Calculated values of elastic constant C33, elastic constant C12 and mean nearest-neighbour distance across crystals of three elements

This data set lists the elastic constant C33, elastic constant C12 and mean nearest-neighbour distance of 12 crystals of three elements, all calculated with PET-OMat-S in UPET.

| crystal | structure | C33 (GPa) | C12 (GPa) | mean nearest-neighbour distance (Å) |
|---|---|---|---|---|
| Si3Pb2C5 | P3m1 | 329.32 | 71.42 | 1.987 |
| TiTaSi2 | P4/mmm | 324.35 | 165.35 | 2.560 |
| CoCuPt2 | R3m | 296.82 | 146.65 | 2.582 |
| TaCu6W | P4/mmm | 294.15 | 31.41 | 2.615 |
| NbSiAs | P4/nmm | 292.43 | 103.47 | 2.625 |
| MnFe2Pt3 | P4/mmm | 257.44 | 92.31 | 2.694 |
| Ni3Ag3Sn2 | R3m | 173.71 | 105.72 | 2.652 |
| InNiAu2 | P4/mmm | 153.53 | 107.34 | 2.879 |
| NiAgSb2 | P-3m1 | 135.51 | 63.28 | 2.679 |
| LaTiAl4 | P6/mmm | 98.67 | 51.40 | 2.765 |
| HfSeS | R3m | 86.88 | 26.50 | 2.597 |
| Cs5Cd2As3 | I4/mmm | 33.51 | 17.26 | 3.420 |

Across the table, crystals with a higher elastic constant C33 tend to have a smaller mean nearest-neighbour distance, although the trend is not strict. Set against HfSeS, MnFe2Pt3 breaks the pattern: with 257.44 GPa its elastic constant C33 is higher than the 86.88 GPa of HfSeS, but with 2.694 Å its mean nearest-neighbour distance is larger than the 2.597 Å of HfSeS.